## Computed volume per atom, density and basal-plane lattice thermal conductivity at 300 K of crystals of three elements

Below you will find volume per atom, density and basal-plane lattice thermal conductivity at 300 K of 15 crystals of three elements. The numbers come from PET-OMAD-S+D3(BJ) calculations run in UPET.

```
crystal	structure	volume per atom (Å³)	density (g/cm³)	basal-plane lattice thermal conductivity at 300 K (W/(m K))
Na2BrCl	P4/nmm	22.76	2.943	3.7
Al2GaP3	P3m1	19.83	3.023	49.0
CaClF	P4/nmm	16.09	3.252	5.1
CaMg2Sb2	P-3m1	26.32	4.191	6.1
SrClF	P4/nmm	18.61	4.226	4.4
Al2GaN3	P3m1	10.60	4.326	167.5
Al2GaAs3	I-4m2	22.18	4.348	36.4
TiGeO4	I-4m2	10.90	4.686	21.3
Zn3SeS2	P3m1	19.64	4.781	19.4
BaClF	P4/nmm	21.95	4.837	4.0
MgZnTe2	P6_3mc	29.42	4.866	6.6
GaAlSb2	P-4m2	27.85	5.071	31.1
YCuO2	R-3m	14.75	5.191	13.0
Ga2SbP	P-4m2	23.23	5.221	24.6
CaZn2As2	P-3m1	19.43	5.481	5.9
```

Of all the crystals listed, Al2GaN3 has the highest basal-plane lattice thermal conductivity at 300 K (167.5 W/(m K)) and Na2BrCl the lowest (3.7 W/(m K)). We could not find any clear link between density and basal-plane lattice thermal conductivity at 300 K in these results.

For CaClF 5.1 W/(m K), SrClF 4.4 W/(m K), BaClF 4.0 W/(m K), with one element stepping down the periodic table, the basal-plane lattice thermal conductivity at 300 K goes down at every step. For Al2GaN3 and Al2GaAs3 the density is almost equal (4.326 g/cm³ vs. 4.348 g/cm³), whereas the basal-plane lattice thermal conductivity at 300 K is clearly different (167.5 W/(m K) vs. 36.4 W/(m K)). Crystals that contain aluminium (4 of them) average 71.0 W/(m K) in basal-plane lattice thermal conductivity at 300 K, compared with 10.4 W/(m K) for the remainder.